Volume per atom, elastic constant C11 and elastic constant C44 in crystals of two elements

The table lists the volume per atom, elastic constant C11 and elastic constant C44 of 11 crystals of two elements. All values were calculated with MACE-MPA-0 in MACE.

\begin{tabular}{lrrrr}
\hline
crystal & structure & volume per atom (Å³) & C11 (GPa) & C44 (GPa) \\
\hline
Ba4Sb3 & I-43d & 43.5 & 11 & 3 \\
SrCa3 & Cu3Au type & 45.4 & 18 & 15 \\
CaHg & CsCl type & 27.5 & 51 & 20 \\
GeSe & R3m & 23.5 & 81 & 16 \\
Ge4Pb & I-4m2 & 26.6 & 84 & 27 \\
MgAu2 & I4/mmm & 18.2 & 98 & 42 \\
Si5Sn3 & R3m & 25.7 & 107 & 23 \\
Al4Ga & I4/mmm & 16.7 & 111 & 18 \\
GaNi3 & Cu3Au type & 11.5 & 219 & 110 \\
AlW2 & P4\_2/mnm & 15.3 & 395 & 82 \\
PtRu9 & P-6m2 & 14.0 & 637 & 155 \\
\hline
\end{tabular}

The volume per atom is largest for SrCa3, at 45.4 Å³. It is smallest for GaNi3, at 11.5 Å³. The volume per atom and the elastic constant C11 tend to move in opposite directions. A larger volume per atom usually goes with a lower elastic constant C11. An exception is SrCa3. Its volume per atom of 45.4 Å³ is larger than the 43.5 Å³ of Ba4Sb3. Its elastic constant C11 of 18 GPa is higher than the 11 GPa of Ba4Sb3.